Formation energy, density of states near the Fermi level and mean nearest-neighbour distance of crystals that contain selenium: calculated values

We calculated the formation energy, density of states near the Fermi level and mean nearest-neighbour distance of 16 crystals that contain selenium with PBEsol, running VASP 6.6.1, and the values are set out in the table below. The mean atomic mass was not a result of the calculations. It followed directly from the formula.

| crystal | formation energy (eV/atom) | mean atomic mass (u) | DOS within 0.2 eV of the Fermi level (states/eV per atom) | mean nearest-neighbour distance (Å) |
|---|---|---|---|---|
| SnPbSeO2 (P4/mmm) | -0.84 | 87.4 | 0.085 | 2.353 |
| Zn3SeC (P3m1) | 0.30 | 57.4 | 0.087 | 2.222 |
| Ca2HfSe4 (I4/mmm) | -1.45 | 82.1 | 0.089 | 2.621 |
| Zn5TeSe2S2 (I4mm) | -0.41 | 67.7 | 0.135 | 2.421 |
| InAgSe2 (R3m) | -0.31 | 95.2 | 0.177 | 2.576 |
| SnPb4Se5 (I-4m2) | -0.28 | 134.2 | 0.235 | 2.890 |
| GaIn2Te2Se (Immm) | -0.30 | 105.6 | 0.356 | 2.892 |
| Na3BiSe4 (Cmmm) | -0.60 | 74.2 | 0.406 | 2.916 |
| CuBiSe2 (R3m) | -0.08 | 107.6 | 0.419 | 2.516 |
| MgHg3Te3Se (P4/mmm) | -0.26 | 136.0 | 0.452 | 2.943 |
| WSeO6 (P4/mmm) | -1.10 | 44.9 | 0.464 | 1.856 |
| Ag2PSe (R-3m) | 0.18 | 81.4 | 0.501 | 2.604 |
| CrCdSe2 (R3m) | -0.25 | 80.6 | 0.524 | 2.517 |
| NbCrSe4 (Cmmm) | -0.49 | 76.8 | 0.534 | 2.458 |
| Mn3Se2 (P4mm) | -0.15 | 64.6 | 0.755 | 2.399 |
| V2TeSe (C2/m) | -0.33 | 77.1 | 1.064 | 2.530 |

Among the crystals of the table, V2TeSe had the highest density of states near the Fermi level, at 1.064 states/eV per atom, and SnPbSeO2 the lowest, at 0.085 states/eV per atom. Between the density of states near the Fermi level and the formation energy, no clear relation could be made out for these crystals.